Films that contain silicon: surface energy and mean nearest-neighbour distance

Below are 14 films that contain silicon with their surface energy and mean nearest-neighbour distance. All values were calculated with PET-OMat-S using UPET.

| crystal | crystal structure | film | surface energy (J/m²) | mean nearest-neighbour distance (Å) |
|---|---|---|---|---|
| Si2C(100) | Imma | 7.7 Å | 1.01 | 1.805 |
| Ni2RuSi6(001) | Immm | 17.5 Å | 1.45 | 2.355 |
| CoSi(001) | P2_13 | 8.8 Å | 1.90 | 2.295 |
| ZrTiCoSi2(100) | I-4m2 | 5.6 Å | 1.87 | 2.458 |
| FeMoSi2(100) | P2_1 | 9.3 Å | 2.58 | 2.351 |
| CrSi(001) | P2_13 | 9.1 Å | 2.16 | 2.349 |
| SiO2(0001) | P3_121 | 7.3 Å | 2.24 | 1.592 |
| CdSiAs2(11-20) | R3m | 8.3 Å | 0.21 | 2.412 |
| SrAl2Si2(11-20) | P-3m1 | 6.3 Å | 0.73 | 2.612 |
| TiSi2(010) | Fddd | 8.2 Å | 1.84 | 2.520 |
| CoNi2Si6(100) | I4/mmm | 3.8 Å | 1.35 | 2.286 |
| NiSi2(110) | fluorite | 13.5 Å | 1.10 | 2.317 |
| WMoSi2Ge2(110) | P4mm | 7.0 Å | 1.72 | 2.597 |
| TiIrSi2(010) | Pmc2_1 | 9.3 Å | 1.45 | 2.405 |

The mean nearest-neighbour distance does not follow the surface energy in any clear way here. Of all the entries, FeMoSi2(100) has the highest surface energy, at 2.58 J/m². The lowest surface energy, 0.21 J/m², is found for CdSiAs2(11-20).